# Computed formation energy, mean nearest-neighbour distance and density for a set of crystals that contain tungsten

Calculations with PET-MAD-S 1.6 in UPET provide the formation energy, mean nearest-neighbour distance and density of 17 crystals that contain tungsten, which are set out in the table below. It should be kept in mind that the mean atomic mass is determined by the formula and is not an outcome of the calculations.

| crystal | formation energy (eV/atom) | mean nearest-neighbour distance (Å) | mean atomic mass (u) | density (g/cm³) |
|---|---|---|---|---|
| TiTaVWC2 (Pm) | -0.59 | 2.10 | 81.3 | 10.85 |
| TaNbW12 (Cmmm) | -0.03 | 2.75 | 177.1 | 18.14 |
| AlWMo2 (Imm2) | -0.09 | 2.65 | 100.7 | 10.75 |
| TiW4 (Fmmm) | -0.05 | 2.74 | 156.6 | 16.23 |
| Ta3W2C5 (Immm) | -0.35 | 2.20 | 97.1 | 14.96 |
| Ta3W3C5 (Cm) | -0.32 | 2.17 | 104.9 | 15.42 |
| Na2TlWF6 (Fm-3m) | -2.07 | 2.31 | 54.8 | 4.64 |
| W3Mo (Ama2) | 0.11 | 2.59 | 161.9 | 16.71 |
| WS3 (P6/mmm) | -0.16 | 2.33 | 70.0 | 4.29 |
| HfWN2 (Ama2) | -1.10 | 2.19 | 97.6 | 14.93 |
| Ta2VW3 (Cmmm) | -0.08 | 2.70 | 160.7 | 16.51 |
| TaNb2W3C5 (Cm) | -0.31 | 2.17 | 88.9 | 12.97 |
| WMoP3N (Cm) | -0.28 | 2.05 | 64.5 | 7.95 |
| Nb2W3 (Fmmm) | -0.04 | 2.75 | 147.5 | 14.63 |
| WMoC (P2_1/c) | -0.10 | 2.10 | 97.3 | 12.98 |
| Ta3WC4 (C2/m) | -0.49 | 2.21 | 96.8 | 14.76 |
| Ta3WC4 (R-3m) | -0.49 | 2.21 | 96.8 | 14.76 |

Within this set, TaNbW12 has the highest density, at 18.14 g/cm³, whereas WS3 has the lowest density, at 4.29 g/cm³. There is a general tendency for the density to increase along with the mean atomic mass: a higher mean atomic mass usually goes together with a higher density. The comparison between AlWMo2 and Ta3WC4 (C2/m) does not fit this picture. The mean atomic mass of AlWMo2 is 100.7 u, higher than the 96.8 u of Ta3WC4 (C2/m), but the density of AlWMo2 is lower, at 10.75 g/cm³ compared with 14.76 g/cm³. The lower density of AlWMo2 compared with Ta3WC4 (C2/m), despite its heavier atoms, follows from the volume per atom, which is 15.55 Å³ for AlWMo2 and only 10.89 Å³ for Ta3WC4 (C2/m). Likewise, Nb2W3 has a higher mean atomic mass than Ta3W2C5, with 147.5 u as opposed to 97.1 u, but its density is lower: 14.63 g/cm³ for Nb2W3 and 14.96 g/cm³ for Ta3W2C5.